# Computed values for point defects in crystals that contain oxygen: change in volume per atom and distance to the site's neighbours

The table lists the change in volume per atom and distance to the site's neighbours of 8 point defects in crystals that contain oxygen. All values were calculated with PET-OMat-S in UPET.

| crystal | crystal structure | defect | change in volume (%) | mean distance to neighbours (Å) |
|---|---|---|---|---|
| TiHClO | Pmm2 | 25% Te | 6.6 | 2.537 |
| TiO2 | rutile | 3.12% Br | 4.7 | 2.469 |
| Na2TaNbO6 | C2 | 16.7% Hg | 4.1 | 2.600 |
| YAl3O6 | R3 | 8.33% Ge | 1.3 | 1.984 |
| NbVO5 | Cc | 5% N | 0.2 | 1.901 |
| ZnO | Imm2 | 6.25% N, −4.5% biaxial strain in the (110) plane | 0.0 | 1.933 |
| Zn3CdO4 | P3m1 | Cu-doped, cell of 32 atoms | -0.2 | 2.029 |
| MnNiHO3 | Cmc2_1 | Al-doped, cell of 24 atoms | -1.8 | 1.895 |

Of all entries, the change in volume per atom of TiHClO with 25% Te is largest (6.6 %). That of Al-doped MnNiHO3 is smallest (-1.8 %). In most cases, a larger change in volume per atom goes with a larger distance to the site's neighbours. Exceptions may occur. Against this tendency, the distance to the site's neighbours of NbVO5 with 5% N (1.901 Å) is smaller than that of Cu-doped Zn3CdO4 (2.029 Å), although NbVO5 with 5% N has a larger change in volume per atom (0.2 % against -0.2 %).